Results for crystals that contain samarium: degree of spin polarisation near the Fermi level, volume per atom and net spin moment per atom

The 16 crystals that contain samarium in the following table were each treated with PBEsol in VASP 6.6.1, and the table shows the calculated degree of spin polarisation near the Fermi level, volume per atom and net spin moment per atom.

```
crystal	structure	degree of spin polarisation (%)	volume per atom (Å³)	net moment per atom (μB)
SmTi2AlN	P4/mmm	59.84	16.41	1.225
SmRu3Si2	P6/mmm	61.70	16.00	0.799
LaSm	R-3m	70.68	33.34	3.202
LaSm	P4/mmm	71.21	33.14	3.205
LaSmCu2Rh2	Imm2	72.67	17.26	0.960
SmInRh2Bi	I4mm	78.41	22.26	1.190
SmLuTe2	R-3m	82.55	28.81	1.519
SmPTe	P4/nmm	86.28	23.66	1.755
SmNiO3	cubic perovskite	87.04	10.37	0.941
SmAgO3	cubic perovskite	91.29	12.75	1.059
SmAuO3	cubic perovskite	92.25	13.34	1.094
Sm2NiSnO6	P4/mmm	93.78	11.97	1.056
SmH2	fluorite	95.77	13.43	1.959
Sm2SbO2	I4/mmm	95.82	20.21	2.040
RbSmS2	R-3m	100.00	27.77	1.250
SmAgO2	P6_3/mmc	100.00	17.10	1.250
```

The volume per atom ranges from 10.37 Å³ for SmNiO3 to 33.34 Å³ for LaSm (R-3m). As the volume per atom becomes larger, the net spin moment per atom mostly becomes larger too, with some exceptions.

SmInRh2Bi and SmH2 go against this tendency. The volume per atom is larger for SmInRh2Bi (22.26 Å³) than for SmH2 (13.43 Å³), whereas the net spin moment per atom of SmInRh2Bi, 1.190 μB, is smaller than that of SmH2, 1.959 μB. Averaged over the 3 crystals that contain lanthanum, the volume per atom is 27.91 Å³. The remaining crystals average 18.01 Å³.